**A computational survey of density, formation energy, density of states near the Fermi level and mean nearest-neighbour distance in crystals of three elements**

We report the density, formation energy, density of states near the Fermi level and mean nearest-neighbour distance of 14 crystals of three elements, calculated at the r2SCAN level with the unnamed code.

```
crystal,structure,density (g/cm³),formation energy (eV/atom),DOS within 0.2 eV of the Fermi level (states/eV per atom),mean nearest-neighbour distance (Å)
AlIr2W,P4/mmm,17.478,-0.66,0.2,2.6271
Ta2CoNi,Pmmm,14.293,-0.06,0.9,2.6713
Cu2AgAu,I4/mmm,12.410,0.01,0.3,2.6838
Al4NiPt3,R3,11.172,-0.99,0.2,2.5119
Hf2Nb3N5,R-3m,10.566,-1.44,0.4,2.2190
ThRu2Si2,I4/mmm,9.436,-1.00,0.4,2.5561
Th2SiGe,Pmc2_1,9.325,-0.76,0.5,2.9373
ZrNi2Sb,P6_3/mmc,8.679,-0.59,0.7,2.5970
Nb2MoN3,P-6m2,8.453,-1.01,0.4,2.2053
Ti3TaC4,Pm-3m,7.436,-1.03,0.2,2.1828
TiMoN2,R3m,5.939,-0.90,0.6,1.9560
NbTeS,R3m,5.777,-0.86,1.1,2.5892
Cu3SbSe4,I-42m,5.761,-0.23,0.3,2.4259
Ti2CrN3,Immm,5.647,-1.55,0.3,2.0760
```

On the whole, the data show a positive tendency, with a higher formation energy mostly found alongside a larger mean nearest-neighbour distance. One exception is Hf2Nb3N5 relative to TiMoN2. The mean nearest-neighbour distance is 2.2190 Å for Hf2Nb3N5 and 1.9560 Å for TiMoN2, but the formation energy of Hf2Nb3N5, -1.44 eV/atom, is lower than the -0.90 eV/atom of TiMoN2.